### A table of crystals that contain iron with their net spin moment per atom, density and mean nearest-neighbour distance

For 13 crystals that contain iron, the net spin moment per atom, density and mean nearest-neighbour distance were calculated with PBE, using the unnamed code, and are collected in the table that follows. Unlike the other columns, the mean atomic mass is not calculated but obtained from the formula of each crystal.

```
crystal	structure	net moment per atom (μB)	density (g/cm³)	mean nearest-neighbour distance (Å)	mean atomic mass (u)
FeCoB2	P2_1/m	0.27	7.2	1.9582	34
NbFeO4	I-4m2	0.00	4.7	1.9834	35
GaFeAs2O6	R3m	0.50	4.6	1.8512	37
Fe5Ni3B4	Pm	0.88	7.7	2.1319	42
FeS	I-4m2	0.00	4.4	2.2080	44
FeSb2O4	P4_2/mbc	0.57	5.4	2.0112	52
ScFe2	P6_3/mmc	0.88	6.2	2.5890	52
MnFeCo	I4mm	0.00	8.7	2.4441	57
Fe3Co2Ni	Cmmm	2.10	8.2	2.4605	57
FeSe	NiAs type	0.00	6.6	2.5691	67
NbFe2	P6_3/mmc	0.74	8.7	2.5280	68
FeNi2Mo2	C2/m	0.40	9.5	2.4838	73
Fe7Co4Pt3	P4/mmm	2.02	11.4	2.5359	87
```

- On the whole, crystals with a higher mean atomic mass also have a higher density.
- One exception is FeS. Its mean atomic mass of 44 u exceeds the 34 u of FeCoB2, while its density, at 4.4 g/cm³, is lower than that of FeCoB2, at 7.2 g/cm³.
- Density is the mean atomic mass divided by the volume per atom. For FeS the mean atomic mass is larger than for FeCoB2, but the volume per atom is also larger, 16.6 Å³ against 7.8 Å³, and by enough to make FeS the less dense crystal.
- The density ranges from 4.4 g/cm³ for FeS to 11.4 g/cm³ for Fe7Co4Pt3.